We ran r2SCAN calculations in VASP on 9 point defects in crystals that contain aluminium and collected their distance to the site's neighbours and change in volume per atom in the table below.

```
crystal      crystal structure                      defect  mean distance to neighbours (Å)  change in volume (%)
Al2B3Sb5                  Imm2                      10% Te                             2.39                 0.417
Al3GaIn2Sb6                 Cm                    16.7% Te                             2.86                 2.351
LaAl6                   P4/nbm  Zr-doped, cell of 28 atoms                             3.15                −3.689
AlRu                 CsCl type  Mg-doped, cell of 32 atoms                             2.63                 0.648
Al4Sb3As                 I-42m                      25% Pb                             2.95                 9.129
Nb4AlC3               P6_3/mmc                    16.7% Ga                             3.01                −0.075
TiAl                    P4/mmm                     12.5% B                             2.74                −4.258
TaAl3                   I4/mmm  Mo-doped, cell of 36 atoms                             2.80                −0.592
GaAlN2                    P3m1                    12.5% Si                             2.42                 7.823
```

The largest change in volume per atom belongs to Al4Sb3As with 25% Pb, with 9.129 %, and the smallest change in volume per atom to TiAl with 12.5% B, with −4.258 %. Plotting the change in volume per atom against the distance to the site's neighbours for this set gives no clear pattern. For the 3 entries that contain antimony, the mean change in volume per atom comes to 3.966 %. For all other entries it is −0.024 %. The distance to the site's neighbours barely differs between Al2B3Sb5 with 10% Te (2.39 Å) and GaAlN2 with 12.5% Si (2.42 Å). The change in volume per atom does: 0.417 % against 7.823 %.